**Table of Young's modulus, elastic constant C12 and density for crystals of space group F-43m**

The table lists 10 crystals of space group F-43m. For each one it gives the Young's modulus, elastic constant C12 and density. All values were calculated with EAM in LAMMPS 22 Jul 2025.

| crystal | Young's modulus (GPa) | C12 (GPa) | density (g/cm³) |
|---|---|---|---|
| FeNi2Pt | 146.8 | 190.57 | 13.24 |
| TaNiWMo | 223.3 | 175.82 | 14.09 |
| TiNiWMo | 198.6 | 156.78 | 10.49 |
| AlNiCuPt | 86.1 | 146.76 | 11.28 |
| TiCu4Pt | 176.1 | 129.43 | 10.79 |
| TiTaNi4 | 184.7 | 126.94 | 10.12 |
| TiTaAlMo | 112.5 | 121.17 | 8.34 |
| TiCu4W | 173.9 | 119.20 | 10.17 |
| AlCuWMo | 122.7 | 118.03 | 9.78 |
| AlCu2Mo | 58.3 | 101.35 | 7.29 |

Compare the density and elastic constant C12 columns. Mostly, where the density is higher, the elastic constant C12 is higher too. The trend is not strict. For TaNiWMo the density is 14.09 g/cm³, for FeNi2Pt it is 13.24 g/cm³. So TaNiWMo has the higher density. But the elastic constant C12 of TaNiWMo (175.82 GPa) is lower than that of FeNi2Pt (190.57 GPa). AlCu2Mo has the lowest density of all entries. TaNiWMo has the highest density.